optB88-vdW calculations in CP2K 2026.2 gave the minimum direct gap, effective electron mass and mean nearest-neighbour distance listed here for 8 crystals that contain chlorine. No calculation is needed for the mean atomic mass: the formula gives it.

```
crystal     structure  minimum direct gap (eV)  mean atomic mass (u)  electron mass (mₑ)  mean nearest-neighbour distance (Å)
Cs2NaAlCl6      Fm-3m                     3.95                    53               0.422                                2.653
SrGeCl4        P4/nmm                     3.31                    50               0.600                                2.703
Cs2NaSbCl6      Fm-3m                     3.18                    62               0.584                                2.910
TiCl4            P2/c                     2.33                    38               4.752                                2.259
Ca2CdSnCl8       P4mm                     2.27                    50               0.463                                2.729
ZrNCl            R-3m                     2.15                    47               0.846                                2.346
KAuCl4         P2_1/c                     1.06                    63               0.787                                2.473
AsCl5          P2_1/c                     1.06                    42               1.227                                2.240
```

In most pairs of crystals, the one with the larger mean nearest-neighbour distance has the smaller effective electron mass. Compare Cs2NaSbCl6 and Cs2NaAlCl6: the mean nearest-neighbour distance is 2.910 Å against 2.653 Å, so larger for Cs2NaSbCl6, but the effective electron mass of Cs2NaSbCl6, 0.584 mₑ, is larger than the 0.422 mₑ of Cs2NaAlCl6.